We calculated maximum gap near the Fermi level, change in volume per atom and distance to the site's neighbours for 9 point defects in crystals that contain carbon. The runs used PBE in Quantum ESPRESSO. Results are in the table.

| crystal | crystal structure | defect | max. gap near the Fermi level (eV) | change in volume (%) | mean distance to neighbours (Å) |
|---|---|---|---|---|---|
| BC2N | P222_1 | 12.5% S | 1.566 | 5.243 | 1.80 |
| TiSi4C5 | R3m | P-doped, cell of 40 atoms | 1.198 | 3.074 | 2.18 |
| C | diamond | Si-doped, cell of 54 atoms | 3.796 | 3.047 | 1.73 |
| Y2CBrN3 | Cmmm | 8.33% O | 1.472 | 2.041 | 1.22 |
| SiSnC2 | P3m1 | Sb-doped, cell of 32 atoms | 1.382 | −0.112 | 2.11 |
| HfSiC2 | Cm | 10% Sc | 0.782 | −0.295 | 2.16 |
| K2CaC2O6 | R-3m | Na-doped, cell of 44 atoms | 4.181 | −0.299 | 2.94 |
| SiC | P6_3mc | 16.7% N | 0.983 | −1.231 | 1.88 |
| KSrCO3F | Amm2 | Y-doped, +2% biaxial strain in the (11-20) plane, cell of 28 atoms | 4.020 | −1.275 | 2.43 |

Na-doped K2CaC2O6 has the largest maximum gap near the Fermi level in the table, at 4.181 eV. HfSiC2 with 10% Sc has the smallest, at 0.782 eV. In this table the maximum gap near the Fermi level and the distance to the site's neighbours show no clear relation. For crystals that contain silicon (4 of them), the average maximum gap near the Fermi level is 1.086 eV. For the others it is 3.007 eV.